# Films that contain magnesium: calculated mean nearest-neighbour distance and band gap

The mean nearest-neighbour distance and band gap of 9 films that contain magnesium were determined by PBEsol calculations in VASP 6.6.1 and are presented below.

```
crystal	crystal structure	film	mean nearest-neighbour distance (Å)	band gap (eV)
CaLi4MgSi2(11-20)	R3m	11.2 Å	2.615	0.209
MgZnHgS3(11-20)	P3m1	7.9 Å	2.356	1.850
MgZn2SeS2(11-20)	P3m1	3.9 Å	2.278	2.786
LiMg(110)	CsCl type	19.4 Å	2.932	0.000
MgTe3(100)	P-42_1m	3.9 Å	2.761	0.913
LiMg2(10-10)	P-3m1	8.2 Å	3.026	0.000
BaMg2(10-10)	P6_3/mmc	11.4 Å	3.297	0.000
MgScPtSi(10-10)	P6_3mc	3.7 Å	2.453	0.000
MgGeN2(11-20)	R3m	6.4 Å	1.846	1.002
```

Among the crystals considered, BaMg2(10-10) has the largest mean nearest-neighbour distance (3.297 Å), while MgGeN2(11-20) has the smallest (1.846 Å). The data indicate an inverse tendency: where the band gap is larger, the mean nearest-neighbour distance is mostly smaller. This tendency is not without exceptions. Although MgTe3(100) has the larger band gap (0.913 eV against 0.000 eV for MgScPtSi(10-10)), its mean nearest-neighbour distance of 2.761 Å is larger than that of MgScPtSi(10-10), 2.453 Å.